## Band gaps of crystals that contain sodium from calculation

For 15 crystals that contain sodium, the band gaps given below were calculated with LDA using VASP. All structures were taken after a relaxation with r2SCAN. The mean atomic mass is not a result of the calculations. It follows from the formula.

```
crystal,mean atomic mass (u),band gap (eV)
NaHg (Cmcm),111.79,0.00
NaSiPb (P6_3/mmc),86.09,0.00
NaCdSb (Pnma),85.72,0.00
Na2TaBr6 (Fm-3m),78.48,0.00
NaLuSeS (I4_1md),77.25,1.70
Na2PtC2 (P-3m1),53.02,0.22
Na2HfZnO4 (C2/m),44.23,2.86
NaTi2BiO6 (R3),42.37,2.69
Na4ZnCdS4 (I222),39.80,1.85
KNaTeO3 (P3),39.61,3.43
Na3In2CoO6 (C2/m),37.79,1.08
Na2PdC2 (P-3m1),35.28,0.77
Na3P (P6_3/mmc),24.99,0.39
NaMgF3 (cubic perovskite),20.86,5.84
Na3PO4 (Pnma),20.49,3.74
```

Comparing any two crystals, the one with the larger band gap usually has the lower mean atomic mass. For Na2HfZnO4 and Na3P, the band gap is 2.86 eV and 0.39 eV, and the mean atomic mass is 44.23 u and 24.99 u. Here the crystal with the larger band gap has the higher mean atomic mass, against the tendency. NaTi2BiO6 and Na2PdC2 form a further exception: NaTi2BiO6 has the larger band gap (2.69 eV against 0.77 eV), yet its mean atomic mass of 42.37 u is higher than the 35.28 u of Na2PdC2.